Minimum direct gap and effective electron mass for a set of crystals that contain oxygen

Below are the minimum direct gap and effective electron mass of 9 crystals that contain oxygen. All values were calculated with PBE, using GPAW. The crystal structures had been relaxed with PBEsol beforehand.

| crystal | minimum direct gap (eV) | electron mass (mₑ) |
|---|---|---|
| CaLa2TiO6 (P2_1/c) | 3.4 | 1.8 |
| TaAlGe2O6 (Fm-3m) | 2.1 | 0.3 |
| AlIn3O6 (R3) | 1.9 | 0.2 |
| Y3ClO4 (P4/mmm) | 2.1 | 0.5 |
| BaSrCdO3 (Imm2) | 0.9 | 0.4 |
| Al3Cu2AgO6 (C2/m) | 2.2 | 0.6 |
| PbSb2O6 (P-31m) | 2.4 | 0.4 |
| Hf2SiGeO8 (C2) | 4.6 | 0.7 |
| Y2SiGeO7 (C2/m) | 4.6 | 0.5 |

The 3 crystals that contain germanium have a mean minimum direct gap of 3.8 eV. The others have a mean of 2.1 eV. Crystals with a larger minimum direct gap mostly have a larger effective electron mass as well. Compare PbSb2O6 with Y3ClO4: the minimum direct gap is 2.4 eV and 2.1 eV, so PbSb2O6 has the larger minimum direct gap. The effective electron mass of PbSb2O6 (0.4 mₑ) is nevertheless smaller than that of Y3ClO4 (0.5 mₑ).